I ran SevenNet-0+D3(BJ) calculations in SevenNet on 17 crystals that contain oxygen, and the table below collects their formation energy and volume per atom.

| crystal | structure | formation energy (eV/atom) | volume per atom (Å³) |
|---|---|---|---|
| GaInO3 | R-3 | -1.79 | 11.393 |
| AgSbO3 | R-3 | -1.08 | 13.932 |
| Zn2Cd3Sn3O8 | C2 | -1.19 | 15.232 |
| CaHfO2F2 | R3m | -3.65 | 12.234 |
| Na3LiTa2Nb2O12 | Cm | -2.43 | 16.052 |
| HfSiO4 | I4_1/amd | -3.30 | 10.822 |
| CuSnH12N2O6 | P-1 | -0.93 | 7.643 |
| LiGaO2 | P4_12_12 | -2.10 | 11.326 |
| K2Sn2O3 | R-3m | -1.56 | 21.053 |
| Li8SnO6 | R-3 | -2.02 | 8.648 |
| LaY2ScO6 | R3 | -3.58 | 14.574 |
| BaSrZrTiO6 | P4/n | -3.29 | 13.554 |
| In4SiSnO10 | Amm2 | -1.80 | 13.489 |
| HfSiO4 | P2 | -3.08 | 16.472 |
| Mg2SiO4 | Pbam | -2.81 | 8.795 |
| Sr2TiSnO6 | Fm-3m | -2.82 | 12.829 |
| Ce3ZrO8 | P4/mmm | -3.49 | 12.792 |

Across this table, knowing the formation energy says little about the volume per atom. The crystals that contain hafnium, 3 in number, average -3.34 eV/atom in formation energy, while the rest average -2.21 eV/atom. The highest formation energy in the table belongs to CuSnH12N2O6, at -0.93 eV/atom, and the lowest to CaHfO2F2, at -3.65 eV/atom.